Below are ionisation energy, electron affinity and band gap for 16 films with (11-20) faces. All numbers come from PW91 calculations run in GPAW. Geometries come from an earlier relaxation with PBE.

| crystal | crystal structure | film | ionisation energy (eV) | electron affinity (eV) | band gap (eV) |
|---|---|---|---|---|---|
| Cd2Si2BiAs3(11-20) | – | 8 Å, Bi at the surface | 4.303 | 4.1 | 0.23 |
| CdSiAs2(11-20) | – | 8 Å, As at the surface | 4.815 | 4.5 | 0.34 |
| Ga2S3(11-20) | R-3c | 9.3 Å | 6.378 | 5.7 | 0.66 |
| SrHfCO(11-20) | R3m | 6.9 Å | 2.844 | 2.0 | 0.83 |
| SnPbTeS(11-20) | R3m | 8.8 Å | 4.623 | 3.7 | 0.95 |
| In2AsP(11-20) | R3m | 8.6 Å | 5.115 | 4.1 | 0.97 |
| Ga2PN(11-20) | P3m1 | 7.1 Å | 5.377 | 4.3 | 1.06 |
| AgBiS2(11-20) | R-3m | 4.0 Å | 4.876 | 3.5 | 1.38 |
| Li4IN(11-20) | R-3m | 5.8 Å | 3.689 | 2.0 | 1.71 |
| ZnCdSeS(11-20) | P3m1 | 8.2 Å | 6.080 | 4.2 | 1.91 |
| MgZnTe2(11-20) | P3m1 | 6.7 Å | 5.648 | 3.3 | 2.30 |
| Zn2TeSe(11-20) | R3m | 4.2 Å | 5.678 | 3.3 | 2.34 |
| MgCdS2(11-20) | P3m1 | 8.2 Å | 6.397 | 4.0 | 2.43 |
| Li2TaSbO6(11-20) | R-3 | 5.2 Å | 6.569 | 4.1 | 2.44 |
| Mg2SeS(11-20) | P3m1 | 6.2 Å | 6.136 | 3.2 | 2.95 |
| MgZn3Se2S2(11-20) | P3m1 | 4.0 Å | 6.215 | 3.2 | 3.06 |

Sorting by ionisation energy puts the crystals roughly, but not strictly, in order of rising band gap. Compare Ga2S3(11-20) with Li4IN(11-20). The ionisation energy of Ga2S3(11-20) is 6.378 eV, that of Li4IN(11-20) 3.689 eV, and yet the band gap of Ga2S3(11-20) (0.66 eV) is smaller than that of Li4IN(11-20) (1.71 eV).